The table lists the volume per atom, formation energy and density of 12 crystals that contain titanium, calculated at the SevenNet-0+D3(BJ) level with SevenNet 0.13.0. Values of the mean atomic mass follow from the formula of each crystal and are not calculation results.

```json
[
  {"crystal": "TiSiO4 (Cmmm)", "volume per atom (Å³)": 9.161, "mean atomic mass (u)": 23.3, "formation energy (eV/atom)": -2.90, "density (g/cm³)": 4.228},
  {"crystal": "TiO2 (fluorite)", "volume per atom (Å³)": 9.182, "mean atomic mass (u)": 26.6, "formation energy (eV/atom)": -2.95, "density (g/cm³)": 4.815},
  {"crystal": "TiGeO4 (Cmmm)", "volume per atom (Å³)": 10.060, "mean atomic mass (u)": 30.7, "formation energy (eV/atom)": -2.43, "density (g/cm³)": 5.076},
  {"crystal": "Sr4ZrTi3O12 (Im-3m)", "volume per atom (Å³)": 12.646, "mean atomic mass (u)": 38.9, "formation energy (eV/atom)": -3.27, "density (g/cm³)": 5.103},
  {"crystal": "Sr2ZrTiO6 (I4/m)", "volume per atom (Å³)": 13.042, "mean atomic mass (u)": 41.0, "formation energy (eV/atom)": -3.31, "density (g/cm³)": 5.224},
  {"crystal": "Zr2HfTiO8 (P2)", "volume per atom (Å³)": 13.754, "mean atomic mass (u)": 44.7, "formation energy (eV/atom)": -3.34, "density (g/cm³)": 5.401},
  {"crystal": "BaSrTi2O6 (R3m)", "volume per atom (Å³)": 12.575, "mean atomic mass (u)": 41.7, "formation energy (eV/atom)": -3.24, "density (g/cm³)": 5.502},
  {"crystal": "Ba3ZrTi2O9 (Cmm2)", "volume per atom (Å³)": 13.849, "mean atomic mass (u)": 49.5, "formation energy (eV/atom)": -3.27, "density (g/cm³)": 5.939},
  {"crystal": "Ba2ZrTiO6 (P4mm)", "volume per atom (Å³)": 14.169, "mean atomic mass (u)": 51.0, "formation energy (eV/atom)": -3.29, "density (g/cm³)": 5.974},
  {"crystal": "Ba3HfTi2O9 (Pmm2)", "volume per atom (Å³)": 13.669, "mean atomic mass (u)": 55.3, "formation energy (eV/atom)": -3.31, "density (g/cm³)": 6.724},
  {"crystal": "BaTi2PbO6 (P4mm)", "volume per atom (Å³)": 12.736, "mean atomic mass (u)": 53.6, "formation energy (eV/atom)": -2.81, "density (g/cm³)": 6.992},
  {"crystal": "ZrTiPb2O6 (P4/mcc)", "volume per atom (Å³)": 13.323, "mean atomic mass (u)": 64.9, "formation energy (eV/atom)": -2.43, "density (g/cm³)": 8.095}
]
```

The largest volume per atom in the table, 14.169 Å³, belongs to Ba2ZrTiO6, and the smallest, 9.161 Å³, to TiSiO4. In general, the mean atomic mass is higher where the volume per atom is larger, although the relation is not strict.

One departure from the trend concerns Zr2HfTiO8 and BaTi2PbO6: the volume per atom of Zr2HfTiO8 is larger (13.754 Å³ versus 12.736 Å³), yet its mean atomic mass (44.7 u) is lower than that of BaTi2PbO6 (53.6 u). For the 6 entries that contain zirconium, the mean volume per atom amounts to 13.464 Å³, as against 11.230 Å³ for the rest.